## Calculated volume per atom and band gap of crystals of two elements

For 10 crystals of two elements, we worked out the volume per atom and band gap. The method was PBEsol, and the program was the unnamed code. The table shows the values. The mean atomic mass is fixed by the formula. The calculations do not change it.

\begin{tabular}{lrrrr}
\hline
crystal & structure & volume per atom (Å³) & band gap (eV) & mean atomic mass (u) \\
\hline
MgO2 & Pa-3 & 9.45 & 4.0 & 19 \\
MgO & zinc blende & 11.97 & 3.5 & 20 \\
ZnO & P4\_2/mnm & 12.32 & 0.7 & 41 \\
CaF2 & Pmc2\_1 & 13.95 & 6.3 & 26 \\
SiO2 & P4\_32\_12 & 14.79 & 5.6 & 20 \\
Si3Br & P4/mmm & 17.29 & 0.0 & 41 \\
Hf2S & P6\_3/mmc & 18.85 & 0.0 & 130 \\
GaSe & R3m & 24.85 & 1.0 & 74 \\
NaCl & P6\_3/mmc & 26.88 & 4.7 & 29 \\
HgTe & zinc blende & 34.49 & 0.0 & 164 \\
\hline
\end{tabular}

There is a trend in the table. Crystals with a larger band gap tend to have a lower mean atomic mass. An exception is CaF2. Its band gap is larger than that of MgO2, at 6.3 eV against 4.0 eV. Its mean atomic mass is higher, though, at 26 u against 19 u.